Films that contain oxygen: calculated electron affinity, band gap and ionisation energy

Calculations with HSEsol in the unnamed code supply the electron affinity, band gap and ionisation energy of the 20 films that contain oxygen gathered in the following table. Prior to the calculations, PBEsol was used to relax the crystal structures.

```
crystal           crystal structure                     film  electron affinity (eV)  band gap (eV)  ionisation energy (eV)
InAgO2(11-20)                  R-3m                    4.9 Å                   4.021            1.8                     5.8
GdNbO4(001)                  I4_1/a                    5.5 Å                   2.509            5.7                     8.2
NbAlO4(010)                    Pnc2                    4.6 Å                   4.468            5.5                    10.0
BaSrZn2S2O2(010)               Amm2                    5.8 Å                   2.312            3.2                     5.5
HgSO4(100)                   Pmn2_1                    6.6 Å                   5.255            3.4                     8.7
Zn3CdO4(100)                      –  11 Å, Cd at the surface                   4.434            2.1                     6.6
NiWO4(001)                     P2/c                    9.8 Å                   4.761            3.2                     7.9
ZrTiPb2O6(010)                 Amm2                   16.0 Å                   2.796            3.4                     6.2
HfTiO4(100)                       –   12 Å, O at the surface                   3.147            5.2                     8.3
Ba2SnPbO6(100)                    –    9 Å, O at the surface                   5.252            1.7                     7.0
SiGeN2O(100)                   P2_1                    9.6 Å                   3.361            4.4                     7.7
CuScO2(11-20)              P6_3/mmc                    8.0 Å                   1.439            3.4                     4.8
MgO(110)                  rock salt                   11.9 Å                   2.023            3.5                     5.6
Cs2O(001)                      Pnnm                    4.2 Å                   0.923            1.1                     2.0
WTeO6(10-10)                    R-3                    4.4 Å                   7.510            2.5                    10.1
SnSiO4(100)                     I-4                    5.3 Å                   4.724            4.3                     9.0
Mg3ZnO4(110)                 P4/mmm                    4.2 Å                   1.987            3.9                     5.8
BaScIO2(100)                   Cmcm                   12.1 Å                   4.199            2.9                     7.1
ZrO2(001)                      Pnma                   19.4 Å                   1.800            5.4                     7.2
MoO2(111)                         –    8 Å, O at the surface                   3.762            2.2                     6.0
```

The electron affinity ranges from 0.923 eV for Cs2O(001) to 7.510 eV for WTeO6(10-10). Crystals with a higher ionisation energy mostly have a larger electron affinity as well. One exception is ZrO2(001): its ionisation energy is higher than that of InAgO2(11-20) (7.2 eV against 5.8 eV), yet its electron affinity, 1.800 eV, is smaller than that of InAgO2(11-20), 4.021 eV. In the comparison of GdNbO4(001) with Zn3CdO4(100), the tendency is also broken. Here GdNbO4(001) shows the higher ionisation energy, 8.2 eV as opposed to 6.6 eV, but an electron affinity of 2.509 eV that is smaller than the 4.434 eV of Zn3CdO4(100). Despite almost equal ionisation energies, 10.0 eV for NbAlO4(010) and 10.1 eV for WTeO6(10-10), the two differ clearly in electron affinity: 4.468 eV against 7.510 eV.